# The density and lattice parameter a of crystals with the antifluorite structure

With SevenNet-l3i5 in SevenNet 0.13.0, the density and lattice parameter a were calculated for 12 crystals with the antifluorite structure, and the table collects the results.

```
crystal	density (g/cm³)	a (Å)
Ir2P	15.8	5.60
Li2S	1.6	5.72
Al2Au	7.5	6.06
Rb2Se	3.1	8.12
Cu2Ge	7.2	5.69
Ba2Si	3.8	8.07
Li2O	2.0	4.65
Li2Te	3.4	6.52
Li2Se	2.8	6.06
Pt2Si	14.7	5.74
Be2Si	2.1	5.28
Rb2S	2.8	7.86
```

At the extremes of density stand Ir2P with 15.8 g/cm³ and Li2S with 1.6 g/cm³. The values of lattice parameter a and density in the table appear unrelated.